**Table of distance to the site's neighbours, gap between filled and empty levels and change in volume per atom for tellurium-doped crystals**

The table holds the distance to the site's neighbours, gap between filled and empty levels and change in volume per atom of 14 tellurium-doped crystals. All values are my own calculations with r2SCAN+D3(BJ), run in VASP 6.6.1.

```
crystal	crystal structure	defect	mean distance to neighbours (Å)	gap between filled and empty levels (eV)	change in volume (%)
WSe2	P6_3/mmc	Te-doped, cell of 24 atoms	2.7017	0.055	3.84
GeS2	P4_2/nmc	Te-doped, cell of 24 atoms	2.5432	0.663	3.57
HfSnSe3S	P3m1	Te-doped, cell of 24 atoms	2.8660	0.703	3.42
Ga3InS4	P3m1	Te-doped, cell of 32 atoms	2.6006	1.620	3.16
ZrS2	CdI2 type	Te-doped, cell of 27 atoms	2.8856	0.919	2.99
B3SbAs2	P3m1	Te-doped, cell of 24 atoms	2.2614	0.000	2.37
TiS3	P2_1/m	Te-doped, cell of 32 atoms	2.3688	0.540	2.23
Sn2SeS3	P3m1	Te-doped, cell of 36 atoms	2.8662	0.997	2.06
Mo2SeS3	P2_1/m	Te-doped, cell of 24 atoms	2.6933	0.854	2.02
SnSe2	CdI2 type	Te-doped, cell of 27 atoms	2.8856	0.794	1.61
Ga3Se2S	P3m1	Te-doped, cell of 36 atoms	2.6065	1.357	1.46
HfSn2SeS5	P3m1	Te-doped, cell of 36 atoms	2.8393	0.468	1.35
Bi4Se3	R-3m	Te-doped, cell of 28 atoms	3.0523	0.000	1.28
W2Se3S	P-6m2	Te-doped, cell of 36 atoms	2.6984	0.537	1.15
```

I see no clear relation between the gap between filled and empty levels and the change in volume per atom in this table. I get a mean gap between filled and empty levels of 0.866 eV for the 10 crystals that contain sulfur and 0.212 eV for the remaining ones.